# Table of volume per atom, shear modulus and bulk modulus for crystals of four elements

Below are 7 crystals of four elements with their volume per atom, shear modulus and bulk modulus, each calculated with MACE-MPA-0 using MACE 0.3.16.

| crystal | volume per atom (Å³) | shear modulus (GPa) | bulk modulus (GPa) |
|---|---|---|---|
| AlGa2In2As5 (Cm) | 25.9 | 25.7 | 59 |
| Cd2Sn2SeS3 (Pm) | 23.7 | 19.2 | 60 |
| AlGa4InP6 (P3m1) | 21.9 | 39.7 | 79 |
| Al6Sb2As3P (P3m1) | 19.6 | 32.6 | 69 |
| Al3CoNiCu (P3m1) | 12.2 | 64.6 | 164 |
| Ta3Nb3CN5 (Pm) | 11.6 | 95.3 | 316 |
| Sc2GaInN4 (I4/mmm) | 11.5 | 112.0 | 184 |

In most pairs of crystals, the one with the higher bulk modulus has the smaller volume per atom. Compared with Al6Sb2As3P, AlGa4InP6 has a higher bulk modulus (79 GPa against 69 GPa) and still a volume per atom that is larger (21.9 Å³ against 19.6 Å³).